Product of resistivity and mean free path, density and volume per atom of elemental crystals

Listed below are 11 elemental crystals with their product of resistivity and mean free path, density and volume per atom, all calculated in SIESTA with vdW-DF-C09.

```
crystal,resistivity × mean free path (×10⁻¹⁶ Ω m²),density (g/cm³),volume per atom (Å³)
Li (hcp),9.6,0.57,20.3
Mg (hcp),9.6,1.79,22.5
In (hcp),7.6,7.14,26.7
In (Cmcm),7.8,7.15,26.6
In (R-3m),8.0,7.19,26.5
In (I4/mmm),7.5,7.22,26.4
Pd (fcc),4.2,12.17,14.5
Rh (fcc),3.2,12.56,13.6
Re (hcp),5.8,21.15,14.6
Pt (fcc),3.5,21.45,15.1
Ir (fcc),3.7,22.50,14.2
```

Crystals with a larger product of resistivity and mean free path tend to have a lower density, though not in every case. In (R-3m) runs against this: its product of resistivity and mean free path is larger than that of In (hcp) (8.0 ×10⁻¹⁶ Ω m² against 7.6 ×10⁻¹⁶ Ω m²), yet its density is higher (7.19 g/cm³ against 7.14 g/cm³). Ir and Rh form a further exception: Ir has the larger product of resistivity and mean free path (3.7 ×10⁻¹⁶ Ω m² against 3.2 ×10⁻¹⁶ Ω m²), yet its density is higher than that of Rh (22.50 g/cm³ against 12.56 g/cm³).